## Density and volume per atom for a set of crystals of four elements

Below are density and volume per atom for 10 crystals of four elements, as obtained from calculations with PBEsol in VASP 6.6.1. Unlike the other columns, the mean atomic mass does not come from the calculations but from the formula.

```
crystal	density (g/cm³)	mean atomic mass (u)	volume per atom (Å³)
CdHgSeS (P3m1)	6.5	106.0	26.878
Sc2AlIn2N5 (C2/m)	6.2	41.7	11.228
SrCaLi2H6 (P4/mmm)	2.5	14.8	9.877
GaIn3Te3Se (Immm)	6.7	109.5	27.049
Ni2Pd4GeSn2 (Pm)	10.3	94.8	15.288
Sc2Al2InN5 (Immm)	5.2	32.9	10.475
CrWMo2N4 (P3m1)	10.7	60.5	9.401
Nb2ZnCdO7 (C2)	5.0	43.2	14.313
Y3Ga2InN6 (Cm)	6.7	50.4	12.525
Al7Sb2As2P3 (R3m)	3.4	48.2	23.506
```

The data show a tendency for mean atomic mass to increase with density: entries with a higher density mostly have a higher mean atomic mass. Compared with GaIn3Te3Se, CrWMo2N4 has a higher density (10.7 g/cm³ against 6.7 g/cm³) but a lower mean atomic mass (60.5 u against 109.5 u), contrary to the tendency. Comparing GaIn3Te3Se and CrWMo2N4: GaIn3Te3Se has the heavier atoms but also the larger volume per atom (27.049 Å³ against 9.401 Å³). Since density is mean atomic mass divided by volume per atom, the volume difference decides, and GaIn3Te3Se is less dense. The highest density in the table belongs to CrWMo2N4 (10.7 g/cm³), the lowest to SrCaLi2H6 (2.5 g/cm³).